## Calculated mean nearest-neighbour distance and minimum optical phonon frequency for crystals that contain cadmium

We ran PBE calculations in VASP on 9 crystals that contain cadmium, and the table shows the resulting mean nearest-neighbour distance and minimum optical phonon frequency.

```
crystal        structure  mean nearest-neighbour distance (Å)  min. optical phonon at Γ (cm⁻¹)
MnCdS2               R3m                                 2.46                            51.23
ZnCd3SeS3            R3m                                 2.47                            52.12
ZnCd2SeS2           Imm2                                 2.50                            48.00
Mg3Cd3SeS5          P3m1                                 2.52                            32.90
Zn3CdTeSe3          Pmm2                                 2.55                            42.32
MgZn2CdTe4            Cm                                 2.72                            35.22
ZnCdHgTe3           Imm2                                 2.78                            25.19
Cd3Hg2Te4Se        I-4m2                                 2.82                            19.68
NaCd2        cubic Laves                                 3.18                            36.93
```

Crystals with a higher minimum optical phonon frequency mostly have a smaller mean nearest-neighbour distance, although the trend is not strict. NaCd2 and Mg3Cd3SeS5 break the pattern: NaCd2 has the higher minimum optical phonon frequency of the two (36.93 cm⁻¹ versus 32.90 cm⁻¹), and still its mean nearest-neighbour distance (3.18 Å) is larger than that of Mg3Cd3SeS5 (2.52 Å).